For 9 point defects in crystals that contain oxygen, we calculate the outward shift of the neighbours and maximum shift of a host atom with SevenNet-l3i5, running the calculations in SevenNet 0.13.0, and collect the results in the table below.

```
crystal    crystal structure                                               defect  mean outward shift of neighbours (Å)  max. shift of a host atom (Å)
La2O3                   Ia-3           La vacancy (site 2 of 2), cell of 39 atoms                                  0.45                          0.462
CdO              zinc blende                         Cd vacancy, cell of 31 atoms                                  0.31                          0.308
BaSrIn2O5                 Cc           In vacancy (6-fold site), cell of 35 atoms                                  0.18                          0.565
IrO2                P4_2/mnm                         Ir vacancy, cell of 23 atoms                                  0.12                          0.170
MgZnO2                  P3m1           Zn vacancy (site 1 of 3), cell of 47 atoms                                  0.09                          0.122
InGaZnO4                 R3m  O vacancy (next to 1 Ga and 3 In), cell of 27 atoms                                  0.07                          0.292
Ba2TiRuO6             P4/mmm                  Ru-on-Ti antisite, cell of 40 atoms                                  0.02                          0.028
K2TaNbO6                  Cm            K vacancy (site 1 of 2), cell of 29 atoms                                  0.02                          0.164
Ca2PtO4                 Pbam                  Pt-on-Ca antisite, cell of 28 atoms                                 -0.02                          0.263
```

Where the outward shift of the neighbours is larger, the maximum shift of a host atom tends to be larger too. With an outward shift of the neighbours of 0.09 Å, the Zn vacancy in MgZnO2 outranks the Pt-on-Ca antisite in Ca2PtO4 at -0.02 Å. Its maximum shift of a host atom, however, comes out smaller: 0.122 Å for the Zn vacancy in MgZnO2 against 0.263 Å for the Pt-on-Ca antisite in Ca2PtO4. The Ir vacancy in IrO2 likewise defies the tendency when set against the O vacancy in InGaZnO4. Its outward shift of the neighbours reaches 0.12 Å, while the O vacancy in InGaZnO4 stops at 0.07 Å. Yet the maximum shift of a host atom of the Ir vacancy in IrO2, 0.170 Å, is smaller than that of the O vacancy in InGaZnO4, 0.292 Å. The La vacancy in La2O3 has the largest outward shift of the neighbours in the table, 0.45 Å, while the Pt-on-Ca antisite in Ca2PtO4 has the smallest, -0.02 Å.